Listed below are 11 crystals of space group P4/mmm with their band gaps, as obtained from HSE06 calculations in VASP. Unlike the other columns, the mean atomic mass is determined by the composition alone and does not come from the calculations.

```
crystal,band gap (eV),mean atomic mass (u)
CuAu,0.00,130
Li2BrF,6.80,28
GePbS2,0.03,86
Ga2AsP,0.00,61
KScS2,0.88,37
ScAlN2,1.83,25
Sn2TeSe,0.21,111
Sr2SeO,3.10,68
Sr2SO,3.38,56
Sn2TeS,0.37,99
Li2ClF,8.06,17
```

A tendency is seen for the band gap to be smaller where the mean atomic mass is higher. Against this tendency, the band gap of Sn2TeS (0.37 eV) is larger than that of Ga2AsP (0.00 eV), even though the mean atomic mass of Sn2TeS (99 u) is higher than that of Ga2AsP (61 u).